### Calculated lattice parameter b and volume per atom of crystals of space group C222 that contain silicon

The table lists the lattice parameter b and volume per atom of 11 crystals of space group C222 that contain silicon. All values were calculated with PBEsol in the unnamed plane-wave code.

| crystal | b (Å) | volume per atom (Å³) |
|---|---|---|
| Nb2CrSi6 | 8.1623 | 13.55 |
| Ti2MoSi6 | 8.0866 | 13.57 |
| Ti3TaSi8 | 8.5272 | 13.90 |
| TiTa2Si6 | 8.2160 | 14.13 |
| Si3Sn9O16 | 11.9163 | 14.27 |
| ZrTaMo2Si8 | 8.6201 | 14.27 |
| ZrTaW2Si8 | 8.6203 | 14.30 |
| TiTaSi3Ge | 8.6481 | 14.43 |
| TiNbSi3Ge | 8.6539 | 14.48 |
| ZrTi2VSi6Ge2 | 8.6325 | 14.49 |
| TiSi2O6 | 9.4238 | 15.69 |

The volume per atom tends to be larger in crystals whose lattice parameter b is larger. The tendency does not hold for Si3Sn9O16 and ZrTi2VSi6Ge2. Although the lattice parameter b of Si3Sn9O16 is larger (11.9163 Å against 8.6325 Å), its volume per atom is smaller (14.27 Å³ against 14.49 Å³).

Some of these crystals exist only on paper. The calculations do not show whether all of them can be made.